This table lists change in volume per atom and distance to the site's neighbours for 10 point defects in crystals that contain arsenic. All values were calculated with CHGNet 0.3.0 in the chgnet package.

| crystal | crystal structure | defect | change in volume (%) | mean distance to neighbours (Å) |
|---|---|---|---|---|
| Ga2InSbAs2 | P3m1 | 12.5% Cd | 1.25 | 2.762 |
| GaIn3As4 | R3m | Sn-doped, cell of 32 atoms | 0.07 | 2.672 |
| Al3Ga3As5P | P3m1 | 6.67% Sn | 0.97 | 2.651 |
| AlGa4As5 | R3m | Sn-doped, cell of 30 atoms | 2.38 | 2.648 |
| BaRu2As2 | I4/mmm | 25% Zn | −0.73 | 2.586 |
| Al4SbAsP2 | Pm | 25% Si | 2.07 | 2.484 |
| Al2Ga2InAs5 | R3m | Ge-doped, cell of 40 atoms | 0.06 | 2.493 |
| Ga4AsPN2 | P3m1 | 25% Cd | 6.31 | 2.252 |
| Ga2In3As2P3 | Cm | S-doped, cell of 30 atoms | 0.49 | 2.603 |
| GaInAsP | R3m | Zn-doped, cell of 28 atoms | −0.04 | 2.456 |

The distances to the site's neighbours and the changes in volume per atom in this table are not clearly related. For the 5 crystals that contain indium, the change in volume per atom averages 0.37 %. For all others it averages 2.20 %. The change in volume per atom ranges from −0.73 % for BaRu2As2 with 25% Zn to 6.31 % for Ga4AsPN2 with 25% Cd.